**Net spin moment per atom and density of states near the Fermi level of films with (110) faces**

For 14 films with (110) faces, we calculated the net spin moment per atom and density of states near the Fermi level with PBE in SIESTA, and the results are gathered in the table below. Before these calculations, the structures were relaxed with a different method, PBEsol.

<table>
<tr><th>crystal</th><th>crystal structure</th><th>film</th><th>net moment per atom (μB)</th><th>DOS within 0.2 eV of the Fermi level (states/eV per atom)</th></tr>
<tr><td>CoPt(110)</td><td>P4/mmm</td><td>3.8 Å</td><td>1.243</td><td>1.521</td></tr>
<tr><td>InNi6Pd(110)</td><td>–</td><td>8 Å, In at the surface</td><td>0.399</td><td>1.508</td></tr>
<tr><td>AlCo2Pt(110)</td><td>Pmmm</td><td>4.3 Å</td><td>0.837</td><td>1.332</td></tr>
<tr><td>TiNi2W(110)</td><td>P4/mmm</td><td>3.7 Å</td><td>0.000</td><td>1.120</td></tr>
<tr><td>Fe2NiPt(110)</td><td>Pmmm</td><td>4.2 Å</td><td>1.810</td><td>1.085</td></tr>
<tr><td>Fe(110)</td><td>bcc</td><td>5.9 Å</td><td>2.590</td><td>1.003</td></tr>
<tr><td>AlFe(110)</td><td>CsCl type</td><td>4.0 Å</td><td>1.089</td><td>0.882</td></tr>
<tr><td>Mn2ZnAl(110)</td><td>P4/mmm</td><td>5.7 Å</td><td>1.448</td><td>0.788</td></tr>
<tr><td>FeCoB(110)</td><td>Fmmm</td><td>3.6 Å</td><td>1.130</td><td>0.774</td></tr>
<tr><td>CoNiSi2(110)</td><td>Pmm2</td><td>4.3 Å</td><td>0.000</td><td>0.744</td></tr>
<tr><td>Fe2NiSi(110)</td><td>F-43m</td><td>5.9 Å</td><td>1.213</td><td>0.740</td></tr>
<tr><td>MnNi(110)</td><td>CsCl type</td><td>6.1 Å</td><td>2.159</td><td>0.737</td></tr>
<tr><td>NiCuO4(110)</td><td>Imma</td><td>7.9 Å</td><td>0.069</td><td>0.631</td></tr>
<tr><td>FeCo(110)</td><td>CsCl type</td><td>8.0 Å</td><td>2.233</td><td>0.617</td></tr>
</table>

For this set of crystals, the density of states near the Fermi level and the net spin moment per atom vary without any clear link between them. The highest density of states near the Fermi level in the table belongs to CoPt(110) (1.521 states/eV per atom). The lowest density of states near the Fermi level belongs to FeCo(110) (0.617 states/eV per atom).